### Crystals of space group Cmmm: minimum optical phonon frequency, bulk modulus and Young's modulus

The table lists minimum optical phonon frequency, bulk modulus and Young's modulus for 8 crystals of space group Cmmm. All values were calculated at the MACE-MPA-0 level with MACE.

```
crystal     min. optical phonon at Γ (cm⁻¹)  bulk modulus (GPa)  Young's modulus (GPa)
BaSrAl8                               69.59               54.93                  71.71
In3CoNi2                              48.11               89.69                 111.29
MnPbO4                                69.54              126.86                 150.76
Ba2CaNb3O9                          -122.67              164.92                 158.22
ZrHf2NbO8                             70.06              203.74                 222.38
Re2SO9                              -684.20              160.52                 257.06
ScPO4                                 71.75              207.37                 309.97
TiSiGe2O8                            171.20              219.28                 343.24
```

Young's modulus: maximum 343.24 GPa for TiSiGe2O8, minimum 71.71 GPa for BaSrAl8. The data show a general tendency for Young's modulus to increase as bulk modulus increases. The tendency does not hold for Ba2CaNb3O9 compared with Re2SO9. Although Ba2CaNb3O9 has the higher bulk modulus (164.92 GPa, against 160.52 GPa for Re2SO9), its Young's modulus of 158.22 GPa is lower than the 257.06 GPa of Re2SO9. Imaginary phonon frequencies are stored as negative values. If a structure has at least one, it is not stable in the form listed.